Elastic constant C13 and bulk modulus calculated for crystals that contain lithium

The following table contains elastic constant C13 and bulk modulus for 10 crystals that contain lithium. The values were calculated with SevenNet at the SevenNet-l3i5+D3(BJ) level.

| crystal | C13 (GPa) | bulk modulus (GPa) |
|---|---|---|
| NaLiTa2O6 (P4/mmm) | 72.6 | 201 |
| Li2TaNbO6 (P4mm) | 86.3 | 130 |
| LiTaO3 (R3c) | 86.0 | 128 |
| Li2TaOF5 (P3_1) | 35.7 | 56 |
| Li2SbOF5 (P3_1) | 33.8 | 54 |
| CaLiGaAs2 (P3m1) | 31.7 | 48 |
| LiAsO3 (R-3c) | 2.6 | 44 |
| Li2CdGeSe4 (I-42m) | 32.8 | 39 |
| Li3AgCl4 (R-3m) | 24.7 | 36 |
| Na3LiS4 (P-3m1) | 15.0 | 31 |

Crystals with a higher elastic constant C13 tend to have a higher bulk modulus as well. This tendency is not followed by Li3AgCl4 and LiAsO3. Although Li3AgCl4 has the higher elastic constant C13 (24.7 GPa against 2.6 GPa), its bulk modulus is lower (36 GPa against 44 GPa). The highest bulk modulus in the table is found for NaLiTa2O6 (201 GPa), the lowest for Na3LiS4 (31 GPa). For the 4 crystals that contain tantalum, the bulk modulus averages 129 GPa, whereas the remaining crystals average 42 GPa.